## Density of states near the Fermi level, phonon-limited resistivity at 300 K and product of resistivity and mean free path computed for crystals of space group I4/mmm

Here are 9 crystals of space group I4/mmm with their density of states near the Fermi level, phonon-limited resistivity at 300 K and product of resistivity and mean free path. The values were calculated with r2SCAN, using the unnamed code.

| crystal | DOS within 0.2 eV of the Fermi level (states/eV per atom) | resistivity from phonons at 300 K (μΩ cm) | resistivity × mean free path (×10⁻¹⁶ Ω m²) |
|---|---|---|---|
| NiCu3 | 0.44 | 2 | 8.227 |
| Pt | 1.09 | 5 | 3.847 |
| Cu3Si | 0.22 | 6 | 9.257 |
| Al3Ru2 | 0.24 | 8 | 16.906 |
| Ta3W2 | 0.84 | 10 | 6.484 |
| PdPt2 | 1.82 | 11 | 4.335 |
| TiGa3 | 0.33 | 12 | 14.387 |
| Nb2W | 0.95 | 12 | 5.845 |
| ZrNi2Si2 | 0.55 | 12 | 9.648 |

PdPt2 has the highest density of states near the Fermi level in the table, at 1.82 states/eV per atom. The lowest density of states near the Fermi level belongs to Cu3Si, at 0.22 states/eV per atom. The density of states near the Fermi level and the product of resistivity and mean free path mostly move in opposite directions here, with a higher density of states near the Fermi level usually meaning a smaller product of resistivity and mean free path. The tendency does not hold for TiGa3 and Cu3Si. Although TiGa3 has a higher density of states near the Fermi level (0.33 states/eV per atom against 0.22 states/eV per atom), its product of resistivity and mean free path (14.387 ×10⁻¹⁶ Ω m²) is larger than that of Cu3Si (9.257 ×10⁻¹⁶ Ω m²).